The following entries cover 11 films with (110) faces. Their mean nearest-neighbour distance and surface energy are calculated values, obtained with PET-OMat-S in UPET.

| crystal | crystal structure | film | mean nearest-neighbour distance (Å) | surface energy (J/m²) |
|---|---|---|---|---|
| Ca(110) | fcc | 13.5 Å | 3.8466 | 0.5 |
| SrTe(110) | rock salt | 18.7 Å | 3.3007 | 0.6 |
| MgHg2(110) | I4/mmm | 5.5 Å | 2.9695 | 0.3 |
| SrAg2(110) | Imma | 4.1 Å | 2.9186 | 0.6 |
| Ag8Au(110) | I4/mmm | 12.2 Å | 2.9142 | 0.8 |
| LiInTe2(110) | I-42d | 6.9 Å | 2.7447 | 0.3 |
| Ag4TeSe5(110) | I4/m | 18.5 Å | 2.7106 | 0.3 |
| AlPt(110) | CsCl type | 8.6 Å | 2.6073 | 0.9 |
| RuGe(110) | CsCl type | 17.2 Å | 2.5826 | 1.2 |
| WB(110) | I4_1/amd | 5.6 Å | 2.0732 | 2.6 |
| AlN(110) | rock salt | 22.9 Å | 2.0009 | 3.1 |

Among the entries, 3 crystals contain tellurium. Their mean surface energy is 0.4 J/m², while that of the others is 1.2 J/m². Crystals with a larger mean nearest-neighbour distance tend to have a lower surface energy, although the relation is not strict. One exception is SrTe(110): its mean nearest-neighbour distance of 3.3007 Å is larger than the 2.7447 Å of LiInTe2(110), but its surface energy, 0.6 J/m², is higher than that of LiInTe2(110), 0.3 J/m².